A table of band gap and ionisation energy for films with (11-20) faces

The table below lists the band gap and ionisation energy of 15 films with (11-20) faces, all calculated with PBE in SIESTA 5.4.2.

```
crystal           crystal structure             film  band gap (eV)  ionisation energy (eV)
ZrSiC2(11-20)                   R3m            9.9 Å            0.7                    3.32
CaCuP(11-20)               P6_3/mmc            6.1 Å            0.5                    3.78
NaBeAs(11-20)              P6_3/mmc            7.6 Å            1.6                    4.42
Ga3SbAs2(11-20)                P3m1           10.4 Å            0.8                    4.65
Pb2SeS(11-20)                  R-3m            4.3 Å            1.7                    4.65
InCuSeS(11-20)                  R3m            8.0 Å            0.5                    4.81
GaIn3As4(11-20)                 R3m           10.8 Å            0.7                    4.83
Ge2Sn(11-20)                  P-3m1  4.3 Å, H-capped            1.6                    4.87
ZnSiN2(11-20)                  P3m1            7.7 Å            1.1                    5.15
AlGaInP3(11-20)                P3m1            6.0 Å            0.7                    5.40
AlInAsP(11-20)                  R3m            4.1 Å            2.0                    5.49
CsNaCl2(11-20)                 R-3m            4.4 Å            5.0                    5.55
AlN(11-20)                 wurtzite            7.8 Å            2.8                    5.62
Mg2SeS(11-20)                  P3m1            6.2 Å            3.1                    5.90
ScGaIn2O6(11-20)              P-6m2            3.4 Å            2.1                    6.07
```

Of all the crystals listed, ScGaIn2O6(11-20) has the highest ionisation energy (6.07 eV) and ZrSiC2(11-20) the lowest ionisation energy (3.32 eV). Sorting the table by band gap reveals a broad trend: crystals with a larger band gap mostly have a higher ionisation energy too. The rule does not hold for every pair. Pb2SeS(11-20) has a larger band gap than AlGaInP3(11-20) (1.7 eV against 0.7 eV), yet a lower ionisation energy (4.65 eV against 5.40 eV). Averaged over the 3 crystals that contain aluminium, the ionisation energy comes to 5.50 eV. For the others it is 4.83 eV.